# Record of surface energy, mean nearest-neighbour distance and ionisation energy for films that contain silicon

The table below lists the surface energy, mean nearest-neighbour distance and ionisation energy of 8 films that contain silicon, all calculated with PBEsol in Quantum ESPRESSO.

| crystal | crystal structure | film | surface energy (J/m²) | mean nearest-neighbour distance (Å) | ionisation energy (eV) |
|---|---|---|---|---|---|
| In2Si2O7(110) | C2/m | 15.6 Å | 0.9 | 1.7228 | 7.308 |
| Y2Si2O7(010) | P2_1/c | 16.2 Å | 1.1 | 1.7384 | 6.541 |
| SiGeO4(100) | P-42_1m | 4.3 Å | 1.1 | 1.7410 | 8.675 |
| Ge2SiN4(010) | P2_1/m | 7.6 Å | 2.4 | 1.7415 | 5.949 |
| ZnSiN2(11-20) | R3m | 7.6 Å | 1.3 | 1.7596 | 5.578 |
| CdSiN2(11-20) | R3m | 7.8 Å | 0.5 | 1.8194 | 5.201 |
| MgSiN2(11-20) | R-3m | 4.2 Å | 2.8 | 1.8902 | 3.990 |
| ZnSiS3(010) | Cc | 16.7 Å | 0.5 | 2.1241 | 5.998 |

- Crystals with a larger mean nearest-neighbour distance mostly had a lower ionisation energy.
- ZnSiS3(010) and ZnSiN2(11-20) were one exception. Although ZnSiS3(010) had the larger mean nearest-neighbour distance (2.1241 Å, against 1.7596 Å for ZnSiN2(11-20)), its ionisation energy of 5.998 eV was higher than the 5.578 eV of ZnSiN2(11-20).
- The mean nearest-neighbour distance of Y2Si2O7(010) (1.7384 Å) was close to that of SiGeO4(100) (1.7410 Å). Their ionisation energy still differed clearly, at 6.541 eV against 8.675 eV.
- The mean nearest-neighbour distance ranged from 1.7228 Å for In2Si2O7(110) up to 2.1241 Å for ZnSiS3(010).